### Computed band gaps of crystals that contain caesium

The following table covers 11 crystals that contain caesium. It shows their calculated band gaps, obtained with PBEsol+D3(BJ) in Quantum ESPRESSO 7.5. The atomic positions and cell shapes had already been relaxed with PBEsol. The present calculations start from those structures. The mean atomic mass follows from the formula alone. No calculation of the crystal is needed for it.

| crystal | structure | mean atomic mass (u) | band gap (eV) |
|---|---|---|---|
| Cs2SnI6 | Fm-3m | 127.33 | 0.000 |
| CsPbBr3 | Pnma | 115.96 | 2.760 |
| Cs2O | Pnnm | 93.94 | 0.977 |
| Cs2Ga2Br3Cl3 | Fmm2 | 75.13 | 0.833 |
| CsPbBr3 | cubic perovskite | 115.96 | 1.433 |
| CsLaAu4O8 | I-4 | 84.84 | 1.291 |
| Cs2Tl2Br3Cl3 | Fmm2 | 102.06 | 0.356 |
| Cs2In2Br3Cl3 | Fmm2 | 84.15 | 0.777 |
| CsPbCl3 | cubic perovskite | 89.29 | 1.809 |
| Cs2Al2Br3Cl3 | Fmm2 | 66.58 | 1.256 |
| CsAgO | I4/mmm | 85.59 | 1.428 |

The largest band gap in this set belongs to CsPbBr3 (Pnma), and the smallest band gap belongs to Cs2SnI6. Their values are 2.760 eV and 0.000 eV. Put the band gap column next to the mean atomic mass column and no pattern appears. In this set there is no clear link between them. The 3 crystals that contain lead have a mean band gap of 2.001 eV. For the rest, the mean is 0.865 eV.